## Crystals that contain silicon: mean nearest-neighbour distance, density and formation energy

For 11 crystals that contain silicon, we worked out the mean nearest-neighbour distance, density and formation energy. The method was PBEsol, and the program was VASP 6.6.1. The table shows the values.

| crystal | mean nearest-neighbour distance (Å) | density (g/cm³) | formation energy (eV/atom) |
|---|---|---|---|
| NiIrSi (P-62m) | 2.302 | 12.790 | −0.5658 |
| ZrPt7Si5Ge3 (Pm) | 2.480 | 11.962 | −0.6251 |
| TaCoIrSi2 (Cmme) | 2.355 | 11.901 | −0.5130 |
| Co4SiGe3 (Cm) | 2.338 | 7.971 | −0.3692 |
| TiCo6Si3Ge3 (P-6m2) | 2.358 | 7.549 | −0.5408 |
| NbMnSi (P-62m) | 2.436 | 7.271 | −0.6290 |
| Co2SiGe3 (Pn-3m) | 2.391 | 7.178 | −0.2741 |
| SiGe6Pb (Amm2) | 2.496 | 5.623 | 0.1461 |
| ZnSiSb2 (R3m) | 2.578 | 5.110 | 0.1272 |
| Si7Sn (R3) | 2.379 | 3.394 | 0.1579 |
| Mg3Si2GeP6 (P31m) | 2.287 | 2.488 | −0.1840 |

The density and the formation energy tend to move in opposite directions. A crystal with a higher density usually has a lower formation energy. An exception is TaCoIrSi2. Its density is higher than that of NbMnSi, at 11.901 g/cm³ against 7.271 g/cm³. Its formation energy is higher, though, at −0.5130 eV/atom against −0.6290 eV/atom. The density of NbMnSi (7.271 g/cm³) is close to that of Co2SiGe3 (7.178 g/cm³). The formation energy is not close, though. It is −0.6290 eV/atom for NbMnSi and −0.2741 eV/atom for Co2SiGe3.